**Crystals that contain calcium and their calculated maximum zone-centre phonon frequency without LO shift, volume per atom and band gap**

The following table summarises the maximum zone-centre phonon frequency without LO shift, volume per atom and band gap of 8 crystals that contain calcium, each calculated with vdW-DF-C09 as implemented in SIESTA 5.4.2.

```
crystal    structure  max. phonon at Γ, no LO shift (cm⁻¹)  volume per atom (Å³)  band gap (eV)
Ca3SbAs        Pm-3m                                 318.9                  31.7           0.47
CaTe       NiAs type                                 262.9                  31.4           1.67
CaCl2           Pnnm                                 249.6                  26.7           5.33
CaCl2           R-3m                                 231.7                  26.2           4.98
Ca2SO         P4/mmm                                 372.1                  18.5           2.18
CaSiF6         Fm-3m                                 736.6                  15.3           7.35
CaH2        fluorite                                 971.3                  13.0           0.00
Ca2TiSnO6      Fm-3m                                 877.8                  12.4           3.24
```

In most cases, a higher maximum zone-centre phonon frequency without LO shift goes together with a smaller volume per atom. Ca3SbAs is an exception to this trend: its maximum zone-centre phonon frequency without LO shift is higher than that of CaCl2 (R-3m) (318.9 cm⁻¹ against 231.7 cm⁻¹), yet its volume per atom is larger (31.7 Å³ against 26.2 Å³). At the two ends of the range in maximum zone-centre phonon frequency without LO shift are CaH2, with 971.3 cm⁻¹, and CaCl2 (R-3m), with 231.7 cm⁻¹.